### Computed densities of states near the Fermi level for crystals of three elements

The table lists the densities of states near the Fermi level of 10 crystals of three elements, calculated with LDA in SIESTA. Structural relaxation preceded these calculations and used rVV10. The mean atomic mass is independent of the calculations, being determined by the formula.

| crystal | structure | mean atomic mass (u) | DOS within 0.2 eV of the Fermi level (states/eV per atom) |
|---|---|---|---|
| B3SbN4 | Imm2 | 26 | 0.203 |
| CoPS3 | C2/m | 37 | 0.626 |
| SiSn4C3 | Pmm2 | 67 | 0.367 |
| Ti2MoSe6 | C2/m | 74 | 0.646 |
| NbPt2S6 | C2/m | 75 | 0.597 |
| NbPtSe4 | P2/m | 101 | 0.617 |
| PtMoSe4 | P2/m | 101 | 0.642 |
| NbSnTe4 | P3m1 | 120 | 0.882 |
| MoSnTe4 | P3m1 | 121 | 0.770 |
| WSnTe4 | P3m1 | 135 | 0.714 |

Crystals with a higher density of states near the Fermi level tend to have a higher mean atomic mass as well. Compared with NbPtSe4, Ti2MoSe6 has a higher density of states near the Fermi level (0.646 states/eV per atom against 0.617 states/eV per atom) but a lower mean atomic mass (74 u against 101 u), contrary to the trend. CoPS3 and NbPt2S6 also break the trend: the density of states near the Fermi level of CoPS3 is higher, at 0.626 states/eV per atom compared with 0.597 states/eV per atom, yet its mean atomic mass is lower, at 37 u compared with 75 u. The lowest density of states near the Fermi level, 0.203 states/eV per atom, belongs to B3SbN4, and the highest, 0.882 states/eV per atom, to NbSnTe4.